**Calculated work function, surface energy and band gap for a set of films that contain indium**

The table lists 13 films that contain indium. For each, the work function, surface energy and band gap come from r2SCAN calculations run in VASP 6.6.1.

```
crystal           crystal structure    film  work function (eV)  surface energy (J/m²)  band gap (eV)
YScInN3(100)                   C2/m   4.9 Å               3.087                   2.84            0.0
GaInN2(11-20)                  R-3m   9.4 Å               4.790                   1.59            0.0
In3Ru(100)                 P4_2/mnm  10.5 Å               4.068                   1.52            0.0
ScInPdPt(110)                 F-43m   4.6 Å               3.889                   1.19            0.0
LaInPt(10-10)                 P-62m  13.2 Å               2.866                   1.15            0.0
In2Ir(110)             antifluorite   8.9 Å               4.354                   1.07            0.0
InB3Sb2P2(11-20)                R3m   5.6 Å               5.123                   0.80            0.0
Al2In(11-20)              CdI2 type   4.5 Å               4.265                   0.63            0.0
In4CuAg(100)                   I422  13.5 Å               4.104                   0.57            0.0
InAs(110)                 rock salt   8.0 Å               4.873                   0.54            0.0
In2AgAsSe2(100)               I-4m2  10.7 Å               4.690                   0.47            0.0
LiIn(110)                 CsCl type  18.9 Å               3.562                   0.42            0.0
ScIn3C3(11-20)                P-6m2   9.5 Å               3.542                   0.28            0.0
```

The surface energy is highest for YScInN3(100) (2.84 J/m²) and lowest for ScIn3C3(11-20) (0.28 J/m²). I see no clear link between the work function and the surface energy here.